In the following table, 18 crystals of three elements are compared by their maximum atomic spin moment and density of states near the Fermi level, as calculated with LDA in VASP. The crystal structures were relaxed beforehand with r2SCAN. No calculation is involved in the mean atomic mass, which is obtained from the formula of each crystal.

| crystal | structure | max. spin moment of an atom (μB) | DOS within 0.2 eV of the Fermi level (states/eV per atom) | mean atomic mass (u) |
|---|---|---|---|---|
| TiAlCu | Imma | 0.5 | 1.04 | 46.13 |
| SrCuO2 | Cmcm | 0.0 | 0.76 | 45.79 |
| Co3Au3Sn2 | R-3m | 1.6 | 1.07 | 125.64 |
| MnRhSb | half-Heusler | 3.3 | 0.65 | 93.20 |
| V2Zn5In | C222 | 1.7 | 0.88 | 67.95 |
| V2Zn5Fe | P-4m2 | 0.0 | 0.79 | 60.58 |
| Ti3VN4 | Pm-3m | 0.3 | 0.58 | 31.32 |
| CoNiSn2 | Pmma | 0.7 | 0.75 | 88.76 |
| NbCrO4 | I-4m2 | 2.7 | 0.14 | 34.82 |
| TaAlCo2 | Heusler | 0.7 | 0.88 | 81.45 |
| V2Zn5Al | C222 | 1.4 | 1.00 | 56.97 |
| In2CoF4 | I4/mmm | 2.6 | 0.67 | 52.08 |
| FeHO2 | Pmn2_1 | 2.4 | 0.98 | 22.21 |
| Fe2NiSe4 | C2/m | 1.9 | 1.03 | 69.47 |
| NbCo4Mo | C2/m | 0.6 | 1.49 | 70.76 |
| TaFeO4 | Cmmm | 3.8 | 0.48 | 50.13 |
| FeCo2Pd | I4/mmm | 2.7 | 1.07 | 70.03 |
| NbCo6Mo | P4/mmm | 0.9 | 1.18 | 67.81 |

No clear relation between the maximum atomic spin moment and the density of states near the Fermi level is apparent in this table.